# Table of net spin moment per atom and mean nearest-neighbour distance for crystals that contain nickel

Using VASP with r2SCAN, we computed net spin moment per atom and mean nearest-neighbour distance for 10 crystals that contain nickel. The values follow. Only the mean atomic mass is not a calculated quantity, as it is set by the formula.

```
crystal         structure  net moment per atom (μB)  mean atomic mass (u)  mean nearest-neighbour distance (Å)
K2MgNiF6           P4/mmm                      0.20                    28                                2.151
Ca2NiWO6             I4/m                      0.20                    42                                2.029
La2MnNiO6           Fm-3m                      0.50                    49                                2.058
Zr2CoNi3Si4          C222                      0.14                    53                                2.376
Fe5Ni4             I4/mmm                      1.88                    57                                2.470
FeNi2               P-6m2                      1.37                    58                                2.485
Co4Ni5Cu3            Pmm2                      0.90                    60                                2.462
MnInNi2           Heusler                      1.22                    72                                2.613
MnNiSb       half-Heusler                      1.35                    78                                2.551
MnNiRhPb            F-43m                      1.25                   106                                2.721
```

Of all entries, MnNiRhPb has the largest mean nearest-neighbour distance, at 2.721 Å, and Ca2NiWO6 the smallest, at 2.029 Å. Crystals whose mean nearest-neighbour distance is larger tend to have a higher mean atomic mass as well. This does not hold for K2MgNiF6 and Ca2NiWO6. Although K2MgNiF6 has the larger mean nearest-neighbour distance (2.151 Å against 2.029 Å), its mean atomic mass of 28 u is lower than the 42 u of Ca2NiWO6.